Lattice parameter a and density across crystals of space group Pa-3 that contain sulfur

For 6 crystals of space group Pa-3 that contain sulfur, the lattice parameter a and density were calculated with PBEsol, using GPAW. The results are collected in the table that follows. No calculation was needed for the mean atomic mass, which is fixed by the composition of each crystal.

| crystal | mean atomic mass (u) | a (Å) | density (g/cm³) |
|---|---|---|---|
| PdS2 | 56.85 | 5.859 | 5.632 |
| OsS2 | 84.78 | 5.596 | 9.641 |
| RuS2 | 55.06 | 5.583 | 6.306 |
| NiS2 | 40.94 | 5.523 | 4.843 |
| CoS2 | 41.02 | 5.404 | 5.180 |
| FeS2 | 39.99 | 5.341 | 5.231 |

There is a general tendency for the mean atomic mass to be higher where the lattice parameter a is larger. One departure from the rule concerns PdS2 and OsS2. Although PdS2 has the larger lattice parameter a (5.859 Å, compared with 5.596 Å), its mean atomic mass of 56.85 u is lower than the 84.78 u of OsS2. OsS2 and RuS2 have nearly the same lattice parameter a, 5.596 Å and 5.583 Å, but clearly different mean atomic masses: 84.78 u and 55.06 u.